## Computed work function and density of states near the Fermi level of films that contain molybdenum

I computed work function and density of states near the Fermi level for 8 films that contain molybdenum with r2SCAN, using VASP. The results are in the table. All structures had been relaxed with PBEsol first.

| crystal | crystal structure | film | work function (eV) | DOS within 0.2 eV of the Fermi level (states/eV per atom) |
|---|---|---|---|---|
| VWMo2(001) | – | 10 Å, V at the surface | 3.915 | 0.81 |
| TaW2Mo(010) | Cmm2 | 9.0 Å | 4.795 | 0.60 |
| W2MoSi6(110) | I4/mmm | 4.5 Å | 4.423 | 0.60 |
| TiMoN2(10-10) | P-3m1 | 7.4 Å | 4.239 | 0.57 |
| VMoN2(10-10) | P-3m1 | 9.6 Å | 4.307 | 0.47 |
| MoCS(010) | Cmc2_1 | 15.1 Å | 4.848 | 0.46 |
| WMoSi4(001) | I4_1/amd | 7.8 Å | 4.570 | 0.36 |
| WMoO5(010) | Amm2 | 3.7 Å | 4.859 | 0.34 |

Crystals with a larger work function mostly have a lower density of states near the Fermi level. Compare TaW2Mo(010) and VMoN2(10-10). The work function of TaW2Mo(010) is larger (4.795 eV against 4.307 eV), but its density of states near the Fermi level, 0.60 states/eV per atom, is higher than that of VMoN2(10-10), 0.47 states/eV per atom.